The table covers 16 crystals of space group P4/mmm. Their density of states near the Fermi level, density and Fermi velocity were not measured but calculated, using AM05 as implemented in SIESTA 5.4.2. Mean atomic masses were taken from the formulas, not from the calculations.

\begin{tabular}{lrrrr}
\hline
crystal & DOS within 0.2 eV of the Fermi level (states/eV per atom) & mean atomic mass (u) & density (g/cm³) & mean Fermi velocity (×10⁵ m/s) \\
\hline
LiInO & 0.15 & 45.9 & 5.6 & 7.341 \\
Hf2CN & 0.21 & 95.7 & 13.5 & 9.219 \\
ZrHfSiGe & 0.24 & 92.6 & 8.0 & 4.083 \\
Zr2CN & 0.25 & 52.1 & 7.0 & 8.095 \\
CdPd & 0.25 & 109.4 & 11.0 & 10.879 \\
HfTaC2 & 0.26 & 95.9 & 13.9 & 8.088 \\
TiInCN & 0.33 & 47.2 & 6.8 & 5.273 \\
NaBi & 0.37 & 116.0 & 6.8 & 10.458 \\
Nb2CN & 0.41 & 53.0 & 8.2 & 8.371 \\
ZrMoN2 & 0.62 & 53.8 & 8.2 & 5.113 \\
NbW & 0.64 & 138.4 & 13.6 & 7.445 \\
AgMo & 0.68 & 101.9 & 10.7 & 5.939 \\
TiAlMo2 & 0.71 & 66.7 & 7.2 & 3.894 \\
NiW & 0.91 & 121.3 & 15.6 & 3.943 \\
TiTa2Al & 1.08 & 109.2 & 10.9 & 2.917 \\
TiPd & 1.17 & 77.1 & 8.6 & 3.879 \\
\hline
\end{tabular}

In most pairs of crystals, the one with the higher mean atomic mass also had the higher density. NaBi and TiPd did not fit this. The mean atomic mass of NaBi was higher (116.0 u against 77.1 u), but its density, 6.8 g/cm³, was lower than the 8.6 g/cm³ of TiPd. Since density is the mean atomic mass divided by the volume per atom, NaBi can be less dense than TiPd despite its heavier atoms. Its atoms take up more room: 28.5 Å³ against 14.9 Å³. The highest density in the table belonged to NiW (15.6 g/cm³), the lowest to LiInO (5.6 g/cm³).